For 14 point defects in crystals that contain thallium, we collect here the change in volume per atom, distance to the site's neighbours and substitution energy as calculated with PBE using VASP 6.6.1.

\begin{tabular}{lrrrrr}
\hline
crystal & crystal structure & defect & change in volume (\%) & mean distance to neighbours (Å) & substitution energy (eV) \\
\hline
LiTlPd2 & I4/mmm & Cd-doped, cell of 32 atoms & -0.510 & 2.847 & -0.3 \\
LaTl3 & Cu3Au type & Cd-doped, cell of 32 atoms & -0.324 & 3.436 & 0.1 \\
Li4La2InTl & R-3m & Si-doped, cell of 32 atoms & -2.321 & 3.021 & 0.0 \\
NaTlO2 & R-3m & N-doped, cell of 28 atoms & 0.742 & 2.469 & 4.6 \\
ZnGaTlO4 & R3m & Cl-doped, cell of 28 atoms & 4.928 & 2.324 & 2.3 \\
InTlCu2Se4 & I-4 & Pt-doped, cell of 32 atoms & 1.093 & 2.473 & 1.0 \\
Tl6BiSb5 & P-4m2 & Pb-doped, cell of 24 atoms & 1.019 & 3.000 & 0.1 \\
TlBi2 & P6/mmm & Ge-doped, cell of 36 atoms & -0.132 & 3.700 & 1.0 \\
InTl & R-3m & Mg-doped, cell of 32 atoms & -0.744 & 3.415 & 0.0 \\
Tl2PdCl4 & P4/mmm & Zn-doped, cell of 28 atoms & 0.079 & 2.884 & 1.0 \\
NbTl3Se4 & I-43m & Ti-doped, cell of 32 atoms & -1.973 & 2.413 & 0.4 \\
TlAgSe & Pnma & As-doped, cell of 24 atoms & -0.301 & 2.635 & 1.3 \\
AlTlF4 & I4/mcm & Ge-doped, cell of 24 atoms & 5.734 & 1.995 & 6.4 \\
Tl & hcp & Pb-doped, −1\% biaxial strain in the (0001) plane, cell of 36 atoms & -0.135 & 3.531 & 0.0 \\
\hline
\end{tabular}

Looking down the table, the crystals with a larger change in volume per atom mostly show a higher substitution energy as well. Pb-doped Tl6BiSb5 does not fit this tendency: its change in volume per atom is larger than that of As-doped TlAgSe (1.019 % against -0.301 %), yet its substitution energy is lower (0.1 eV against 1.3 eV). The highest substitution energy in the table belongs to Ge-doped AlTlF4 (6.4 eV), and the lowest to Cd-doped LiTlPd2 (-0.3 eV).

Here the defects carry no charge, and their energies assume that atoms are exchanged with the pure elements.